PBEsol calculations in VASP 6.6.1 supplied the formation energy, density and mean nearest-neighbour distance of the 11 crystals that contain silicon in the following table. The mean atomic mass is not a calculated result. It follows directly from the chemical formula.

```
crystal             formation energy (eV/atom)  density (g/cm³)  mean atomic mass (u)  mean nearest-neighbour distance (Å)
Si5Sn (Pm)                                0.09              3.2                    43                               2.3880
HfTiNb2Si8 (Amm2)                        -0.57              6.0                    53                               2.5098
PdWSi (P-62m)                            -0.24             12.5                   106                               2.4195
BaIn2SiGe (I4mm)                         -0.28              6.1                    94                               2.8667
BaSi6N8 (Imm2)                           -1.29              3.9                    28                               1.7881
Si3Ge3SnC (P3m1)                          0.22              4.5                    54                               2.2395
Hf2ZnCuSi4 (P-4m2)                       -0.53              8.3                    75                               2.5613
SiGe2Sn3C2 (P3m1)                         0.49              5.9                    69                               2.2012
W3Mo2Si10 (Fmmm)                         -0.51              8.5                    68                               2.5901
Ta2VSi6 (C222)                           -0.57              7.8                    65                               2.5155
SiGe10Pb (P1)                             0.16              6.3                    80                               2.4945
```

On the whole, the mean atomic mass is higher where the density is higher. An exception is W3Mo2Si10: its density is higher than that of BaIn2SiGe (8.5 g/cm³ against 6.1 g/cm³), yet its mean atomic mass is lower (68 u against 94 u). Although its atoms are heavier, BaIn2SiGe is the less dense of the two because they take up more room, with a volume per atom of 25.3 Å³ against 13.3 Å³ for W3Mo2Si10.